**Calculated volume per atom, band gap on the k-point mesh, net spin moment per atom and formation energy of crystals that contain manganese**

Calculated with PBE+U in VASP, the volume per atom, band gap on the k-point mesh, net spin moment per atom and formation energy of 8 crystals that contain manganese are collected in the table below. Gaps under 0.1 eV are given as zero.

```
crystal,volume per atom (Å³),gap on the k-point mesh (eV),net moment per atom (μB),formation energy (eV/atom)
Ba5SrMn6O18 (P-6m2),13.32,1.7,0.000,-2.49
GdMnGe2 (Immm),18.71,0.0,1.156,-0.47
MgMnO2 (I4_1/amd),10.48,2.2,0.000,-2.51
Sr2Ca2Mn9O17 (C2),12.77,0.0,1.233,-2.35
NaLiMn4O8 (Pmmn),12.06,0.4,1.000,-1.99
K2MnCuF6 (P4mm),14.53,0.0,0.000,-2.71
EuMnAl2Ga (Pnma),19.79,0.0,0.943,-0.22
Li2Nb2MnO7 (I4/mmm),12.05,1.4,0.000,-2.62
```

A rough rule holds in this set. A larger volume per atom tends to come with a smaller band gap on the k-point mesh. Treat it as a tendency only. Here is a case that breaks the rule. Ba5SrMn6O18 has a volume per atom of 13.32 Å³, NaLiMn4O8 one of 12.06 Å³. So the volume per atom is larger for Ba5SrMn6O18. Its band gap on the k-point mesh is 1.7 eV, though, and that is larger than 0.4 eV for NaLiMn4O8. Look at one pair: NaLiMn4O8 and Li2Nb2MnO7. The volume per atom hardly differs (12.06 Å³, 12.05 Å³). The band gap on the k-point mesh differs a good deal (0.4 eV, 1.4 eV). Split the table in two. The 5 crystals that contain oxygen have a mean band gap on the k-point mesh of 1.1 eV. The others have a mean of 0.0 eV.

Keep in mind that not every crystal here has been made. Some exist only on paper, and the calculations cannot tell which.